Volume per atom and formation energy of crystals that contain bismuth

Below are volume per atom and formation energy for 15 crystals that contain bismuth. These are calculated values, obtained with SevenNet-l3i5 in SevenNet 0.13.0. The mean atomic mass is not a calculated result. It follows from the formula.

| crystal | volume per atom (Å³) | formation energy (eV/atom) | mean atomic mass (u) |
|---|---|---|---|
| DyPtBi (half-Heusler) | 25.540 | −1.0437 | 188.9 |
| PdBi2 (C2/m) | 26.132 | −0.2433 | 174.8 |
| Cs2TlBiI6 (Fm-3m) | 52.696 | −1.0657 | 144.1 |
| Pd3Bi2Te2 (R-3m) | 22.930 | −0.3047 | 141.8 |
| TlPd6BBi (P-6) | 16.361 | −0.1745 | 118.1 |
| Cs3Bi2Br9 (P-3m1) | 42.374 | −1.3573 | 109.7 |
| LiBi (R-3m) | 24.595 | −0.3561 | 108.0 |
| AuBiO3 (Ama2) | 15.481 | −0.6871 | 90.8 |
| Ga4BiAs3 (P-4m2) | 26.017 | −0.2188 | 89.1 |
| Os2Bi2O7 (Fd-3m) | 12.983 | −1.0512 | 82.8 |
| SrBiBrO2 (Cmcm) | 22.191 | −1.9799 | 81.7 |
| NaBiO2 (P6_3/mmc) | 19.393 | −1.1454 | 66.0 |
| ScBiO3 (R32) | 14.347 | −2.2945 | 60.4 |
| LaSc2BiO6 (P4/mmm) | 13.666 | −2.6936 | 53.4 |
| LaAl2BiO6 (P4_2/mcm) | 11.062 | −2.6779 | 49.8 |

TlPd6BBi has the highest formation energy in the table, at −0.1745 eV/atom. LaSc2BiO6 has the lowest, at −2.6936 eV/atom. Where the formation energy is higher, the mean atomic mass is mostly higher too. Compare Ga4BiAs3 with Cs2TlBiI6. The formation energy is −0.2188 eV/atom for Ga4BiAs3 and −1.0657 eV/atom for Cs2TlBiI6. The mean atomic mass is 89.1 u for Ga4BiAs3 and 144.1 u for Cs2TlBiI6, so Ga4BiAs3 has the lower mean atomic mass despite its higher formation energy. With −1.0437 eV/atom and −1.0512 eV/atom, the formation energies of DyPtBi and Os2Bi2O7 nearly match. Their mean atomic masses, 188.9 u and 82.8 u, do not.